Below, 7 silicon vacancies are listed together with their maximum shift of a host atom and outward shift of the neighbours. All values were computed in VASP with LDA.

| crystal | crystal structure | defect | max. shift of a host atom (Å) | mean outward shift of neighbours (Å) |
|---|---|---|---|---|
| RuSi | P2_13 | Si vacancy, cell of 31 atoms | 0.105 | -0.043 |
| Mo3Si | Pm-3n | Si vacancy, cell of 31 atoms | 0.030 | -0.029 |
| CoSi2 | fluorite | Si vacancy, cell of 23 atoms | 0.008 | -0.005 |
| Si3GeO8 | C2/m | Si vacancy (site 2 of 2), cell of 35 atoms | 0.139 | 0.100 |
| SiO2 | P4_2/mnm | Si vacancy, cell of 23 atoms | 0.130 | 0.102 |
| Si3N4 | P6_3/m | Si vacancy, cell of 27 atoms | 0.177 | 0.124 |
| Si3GeSnC3 | P3m1 | Si vacancy (next to 4 C), cell of 31 atoms | 0.274 | 0.213 |

The largest outward shift of the neighbours in the table belongs to the Si vacancy in Si3GeSnC3 (0.213 Å), the smallest outward shift of the neighbours to the Si vacancy in RuSi (-0.043 Å). A larger maximum shift of a host atom is, for most entries, accompanied by a larger outward shift of the neighbours. The Si vacancy in RuSi and the Si vacancy in CoSi2 run counter to this tendency. With 0.105 Å, the Si vacancy in RuSi has a larger maximum shift of a host atom than the Si vacancy in CoSi2 with 0.008 Å, but a smaller outward shift of the neighbours: -0.043 Å compared with -0.005 Å.